Films that contain carbon: density of states near the Fermi level and work function

Calculated values of density of states near the Fermi level and work function are given for 11 films that contain carbon. The calculations used LDA in VASP. Before the calculations, the structures were relaxed using PBE.

| crystal | crystal structure | film | DOS within 0.2 eV of the Fermi level (states/eV per atom) | work function (eV) |
|---|---|---|---|---|
| Sc2BC2(110) | I4/mmm | 4.7 Å | 0.50 | 3.40 |
| NbC(001) | rock salt | 9.0 Å | 0.42 | 3.94 |
| TiC(110) | rock salt | 6.1 Å | 0.25 | 4.01 |
| HfTiSiC(010) | Pmc2_1 | 4.8 Å | 0.85 | 4.41 |
| TaNbCN(010) | Cm | 9.0 Å | 0.58 | 4.42 |
| MoC(11-20) | – | 7 Å, C at the surface | 0.48 | 4.56 |
| FeBC(10-10) | P6_3mc | 7.1 Å | 0.65 | 4.59 |
| WSiC2(11-20) | P3m1 | 9.3 Å | 0.35 | 4.85 |
| Mo5Ge2C3(11-20) | – | 7 Å, Ge at the surface | 0.63 | 4.91 |
| V2BC(110) | P4/mmm | 6.3 Å | 0.28 | 4.93 |
| Si5Ge3C2(100) | I-4m2 | 5.4 Å | 0.41 | 5.19 |

No clear link between the density of states near the Fermi level and the work function appears in these data. The highest density of states near the Fermi level belongs to HfTiSiC(010) and the lowest density of states near the Fermi level to TiC(110).